The table below lists the minimum direct gaps of 7 crystals of space group P-1, as calculated with TASK in VASP. A prior relaxation with HSE06+D3 provided the crystal structures on which these calculations are based. While the other values are calculated, the mean atomic mass is simply obtained from the chemical formula.

\begin{tabular}{lrr}
\hline
crystal & minimum direct gap (eV) & mean atomic mass (u) \\
\hline
PH2SeC8F3 & 2.0 & 18 \\
H4C8N & 1.9 & 9 \\
H2C9S2I2N2 & 1.8 & 27 \\
H3C4S2NO & 1.7 & 13 \\
H5C9SClO & 1.6 & 12 \\
PTeH2C8F3 & 1.6 & 21 \\
PdH12C12N2Cl4 & 1.5 & 14 \\
\hline
\end{tabular}

The mean atomic mass gives little indication of the minimum direct gap here, since the two do not follow each other in any clear way.